Table of mean nearest-neighbour distance, effective hole mass and band gap for crystals of space group Pm that contain nitrogen

Below are the mean nearest-neighbour distance, effective hole mass and band gap of 6 crystals of space group Pm that contain nitrogen. All values were calculated with PBE using VASP.

```
crystal,mean nearest-neighbour distance (Å),hole mass (mₑ),band gap (eV)
Y3Al3Sb2N8,2.023,1.144,0.579
Ga5InN6,1.978,0.294,0.888
Al3Ga3In2N8,1.947,0.580,0.999
ScIn2BN4,1.863,0.826,0.877
HfSiGeN4,1.821,1.514,1.998
Ti3Si3N8,1.792,1.274,1.759
```

Where the mean nearest-neighbour distance is larger, the band gap tends to be smaller. Compared with ScIn2BN4, Ga5InN6 has the larger mean nearest-neighbour distance (1.978 Å against 1.863 Å), yet its band gap, at 0.888 eV against 0.877 eV, is larger. Of all entries, HfSiGeN4 has the largest band gap, at 1.998 eV, and Y3Al3Sb2N8 the smallest, at 0.579 eV. With PBE, calculated band gaps usually come out smaller than measured values.